### Point defects in crystals that contain lanthanum and their calculated defect formation energy, density of states near the Fermi level and maximum shift of a host atom

This table contains the defect formation energy, density of states near the Fermi level and maximum shift of a host atom of 9 point defects in crystals that contain lanthanum. All values were obtained from calculations with r2SCAN+D3(BJ) in the unnamed plane-wave code.

| crystal | crystal structure | defect | defect formation energy (eV) | DOS within 0.4 eV of the Fermi level (states/eV per atom) | max. shift of a host atom (Å) |
|---|---|---|---|---|---|
| LaY | R3m | C interstitial, cell of 25 atoms | -0.7 | 1.39 | 0.13 |
| Th3LaZn2 | Fmm2 | La vacancy, cell of 23 atoms | 2.6 | 1.10 | 0.28 |
| La4InTe3 | I4/mmm | Te vacancy (site 1 of 2), cell of 31 atoms | 4.8 | 0.53 | 0.05 |
| La2C3 | I-43d | C interstitial, cell of 41 atoms | 3.1 | 0.48 | 0.41 |
| La2Al2I | P6_3/mmc | La vacancy, cell of 29 atoms | 3.0 | 0.46 | 0.08 |
| La2CuIr4Si3 | P-4m2 | O interstitial, cell of 31 atoms | -2.2 | 0.43 | 0.65 |
| LaCu7O12 | Im-3 | La-on-Cu antisite (4-fold site), cell of 40 atoms | -5.5 | 0.36 | 0.39 |
| LaIrSi3 | I4mm | Si vacancy (5-fold site), cell of 44 atoms | 2.1 | 0.30 | 0.19 |
| LaSb | rock salt | Sb vacancy, cell of 31 atoms | 3.7 | 0.29 | 0.06 |

Of the crystals in the table, the Te vacancy in La4InTe3 has the highest defect formation energy (4.8 eV) and the La-on-Cu antisite in LaCu7O12 the lowest (-5.5 eV). As a general tendency, rather than a rule, the crystals with a higher defect formation energy are those with a smaller maximum shift of a host atom. Compared with the C interstitial in LaY, the C interstitial in La2C3 has the higher defect formation energy (3.1 eV against -0.7 eV) and nevertheless the larger maximum shift of a host atom (0.41 Å against 0.13 Å), contrary to the tendency.

Each defect is taken to be neutral, and its energy is calculated for the exchange of atoms with the pure elements.